Calculations with PBEsol in VASP supply the mean nearest-neighbour distance, density of states near the Fermi level, formation energy and density of the 9 crystals of space group I4/m gathered in the following table.

```
crystal    mean nearest-neighbour distance (Å)  DOS within 0.2 eV of the Fermi level (states/eV per atom)  formation energy (eV/atom)  density (g/cm³)
Ba2CuWO6                                 2.101                                                        0.1                     -2.3549              7.8
HfRuPb2O6                                2.117                                                        0.3                     -1.8565             10.2
NbSnPb2O6                                2.138                                                        0.3                     -1.7629              8.7
Sr2TiIrO6                                2.086                                                        0.4                     -2.5187              7.1
Hf5Se4                                   2.732                                                        0.5                     -1.0347             10.9
Ba2CaReS6                                2.539                                                        0.5                     -1.2681              4.8
CuWPb2S6                                 2.458                                                        0.6                     -0.3048              7.0
Sr2CoTeO6                                2.087                                                        0.6                     -1.9459              6.1
Zr5Te4                                   2.930                                                        0.6                     -0.9184              7.3
```

The mean nearest-neighbour distance ranges from 2.086 Å for Sr2TiIrO6 to 2.930 Å for Zr5Te4. In general, a larger mean nearest-neighbour distance goes together with a higher formation energy, though not in every case. For Hf5Se4, the mean nearest-neighbour distance of 2.732 Å exceeds the 2.458 Å of CuWPb2S6, yet its formation energy is lower, -1.0347 eV/atom against -0.3048 eV/atom, contrary to the trend.